Density of states near the Fermi level and net spin moment per atom of crystals that contain sulfur

For this part of the report, 6 crystals that contain sulfur were calculated with SCAN in VASP 6.6.1, and their density of states near the Fermi level and net spin moment per atom are given in the table. For the geometry, structures that had previously been relaxed with rev-vdW-DF2 were used. The column with the mean atomic mass was added from the formulas and was not an output of the calculations.

```
crystal   structure  DOS within 0.2 eV of the Fermi level (states/eV per atom)  mean atomic mass (u)  net moment per atom (μB)
FeCuSO       P4/nmm                                                      0.524                    42                       1.2
CrSeS          P3m1                                                      0.461                    54                       0.8
CrS2      CdI2 type                                                      0.487                    39                       0.7
VMoSe2S2      P-6m2                                                      0.286                    61                       0.2
VWSeS3         P3m1                                                      0.182                    68                       0.2
Re2SeS3        P3m1                                                      0.771                    91                       0.0
```

At the top end, the net spin moment per atom of FeCuSO was 1.2 μB. At the bottom end was Re2SeS3, with a net spin moment per atom of 0.0 μB. I found that a higher mean atomic mass usually went together with a smaller net spin moment per atom. The trend was broken by FeCuSO and CrS2: although the mean atomic mass of FeCuSO (42 u) was higher than that of CrS2 (39 u), its net spin moment per atom (1.2 μB) was larger than that of CrS2 (0.7 μB).